**Table of formation energy and minimum direct gap for crystals of space group R-3m**

This table holds calculated values of the formation energy and minimum direct gap for 11 crystals of space group R-3m. The calculations were done in SIESTA 5.4.2 at the WC level. We should keep in mind that the mean atomic mass comes from the formula alone, not from the calculations.

| crystal | formation energy (eV/atom) | mean atomic mass (u) | minimum direct gap (eV) |
|---|---|---|---|
| Pb8TeSeS6 | -0.59 | 129 | 0.38 |
| K4CdAs2 | -0.47 | 60 | 0.81 |
| Si7Ge | 0.01 | 34 | 0.99 |
| Y3GaN4 | -1.60 | 49 | 1.32 |
| Y3InN4 | -1.59 | 55 | 1.41 |
| BaC2 | 0.15 | 54 | 1.86 |
| Sr2BrN | -1.68 | 67 | 2.02 |
| Sr2SO | -2.64 | 56 | 2.69 |
| ScGaN2 | -1.30 | 36 | 2.81 |
| LuSF | -3.03 | 75 | 2.94 |
| KScO2 | -2.99 | 29 | 4.09 |

Crystals with a larger minimum direct gap mostly have a lower formation energy, although this is a tendency rather than a strict rule. An exception appears with BaC2 and Pb8TeSeS6. The formation energy of BaC2 is higher (0.15 eV/atom, against -0.59 eV/atom for Pb8TeSeS6), even though BaC2 has the larger minimum direct gap (1.86 eV, against 0.38 eV). The largest minimum direct gap in the table belongs to KScO2 (4.09 eV). The smallest minimum direct gap belongs to Pb8TeSeS6 (0.38 eV).